# Table of maximum gap near the Fermi level, change in volume per atom and distance to the site's neighbours, point defects in crystals that contain cadmium

The table lists 10 point defects in crystals that contain cadmium with their maximum gap near the Fermi level, change in volume per atom and distance to the site's neighbours, calculated with PBEsol in GPAW 26.7.0.

| crystal | crystal structure | defect | max. gap near the Fermi level (eV) | change in volume (%) | mean distance to neighbours (Å) |
|---|---|---|---|---|---|
| Ga2CdS4 | I-4 | Al-doped, cell of 35 atoms | 2.06 | −0.1 | 2.30 |
| Cd4SeS3 | P-43m | Li-doped, cell of 32 atoms | 1.03 | −1.4 | 2.44 |
| CdAs2 | I4_122 | Cu-doped, cell of 24 atoms | 0.30 | −3.1 | 2.45 |
| CdCu2SiSe4 | I-4 | Bi-doped, cell of 32 atoms | 0.49 | 2.5 | 2.82 |
| CdCu2SnTe4 | I-42m | 25% S | 0.24 | −8.0 | 2.40 |
| Cd3SeS2 | P3m1 | 8.33% Ga | 0.42 | −0.3 | 2.43 |
| CdTe | zinc blende | Fe-doped, cell of 32 atoms | 0.38 | −1.5 | 2.60 |
| Zn3Cd3SeS5 | Cm | Li-doped, cell of 24 atoms | 1.31 | −0.3 | 2.45 |
| CsCdAs3O6 | R3 | 8.33% F | 1.73 | 8.5 | 1.81 |
| CdGeP2 | I-42d | Te-doped, cell of 32 atoms | 0.63 | 2.8 | 2.73 |

Of all entries, the maximum gap near the Fermi level is largest for Al-doped Ga2CdS4, at 2.06 eV, and smallest for CdCu2SnTe4 with 25% S, at 0.24 eV. Where the maximum gap near the Fermi level is larger, the change in volume per atom is mostly larger too. Li-doped Zn3Cd3SeS5 and Bi-doped CdCu2SiSe4 run against this. Li-doped Zn3Cd3SeS5 has the larger maximum gap near the Fermi level (1.31 eV against 0.49 eV), but its change in volume per atom, −0.3 %, is smaller than the 2.5 % of Bi-doped CdCu2SiSe4. Split by whether they contain sulfur, the crystals give mean maximum gaps near the Fermi level of 1.21 eV (4 crystals) and 0.63 eV (the rest).